I ran PBEsol+SOC calculations in GPAW 26.7.0 for 6 crystals that contain vanadium, and the table collects the resulting band gaps. The structures themselves come from an earlier relaxation with PBEsol. No calculation lies behind the mean atomic mass. The formula fixes it.

<table>
<tr><th>crystal</th><th>structure</th><th>mean atomic mass (u)</th><th>band gap (eV)</th></tr>
<tr><td>TiNbVMoSi4</td><td>Pmm2</td><td>50.00</td><td>0.000</td></tr>
<tr><td>VCu3Se4</td><td>P-43m</td><td>69.68</td><td>0.790</td></tr>
<tr><td>VGaC2</td><td>P6_3mc</td><td>36.17</td><td>0.344</td></tr>
<tr><td>VCu3S4</td><td>P-43m</td><td>46.23</td><td>1.009</td></tr>
<tr><td>Li3VTe3S</td><td>R3m</td><td>60.83</td><td>0.608</td></tr>
<tr><td>VCu3Te4</td><td>P-43m</td><td>94.00</td><td>0.432</td></tr>
</table>

If I sort the table by band gap, VCu3S4 comes out on top at 1.009 eV and TiNbVMoSi4 at the bottom at 0.000 eV. There is no obvious pattern connecting the band gap with the mean atomic mass in this set. On average, the band gap is 0.744 eV for the 3 crystals that contain copper and 0.317 eV for the rest. Here only one element changes, going down a group, and the band gap drops at each step: VCu3S4 1.009 eV, VCu3Se4 0.790 eV, VCu3Te4 0.432 eV.